Listed below are 11 crystals that contain silicon with their maximum atomic spin moments, calculated in Quantum ESPRESSO at the PBEsol level. The calculations do not determine the mean atomic mass, which the formula gives.

```
crystal     structure  mean atomic mass (u)  max. spin moment of an atom (μB)
Cu2SiO4        spinel                  31.3                              0.63
CoSi2          P4/mmm                  38.4                              0.08
MnSi        NiAs type                  41.5                              0.29
FeSi         P6_3/mmc                  42.0                              1.42
V2FeSi        Heusler                  46.5                              2.01
Mn2NiSi         F-43m                  49.2                              2.55
YMnSi          P4/nmm                  57.3                              1.91
LaMn2Si2       I4/mmm                  61.0                              1.76
CrCdSi             C2                  64.2                              0.75
CoRu3Si3Ge         Pm                  64.9                              0.38
Ir2SiGe       Heusler                 121.3                              0.26
```

No consistent trend connects the maximum atomic spin moment with the mean atomic mass here. Mn2NiSi shows the largest maximum atomic spin moment in the table, 2.55 μB. The smallest maximum atomic spin moment, 0.08 μB, belongs to CoSi2. The 4 crystals that contain manganese have a mean maximum atomic spin moment of 1.63 μB, the others a mean of 0.79 μB.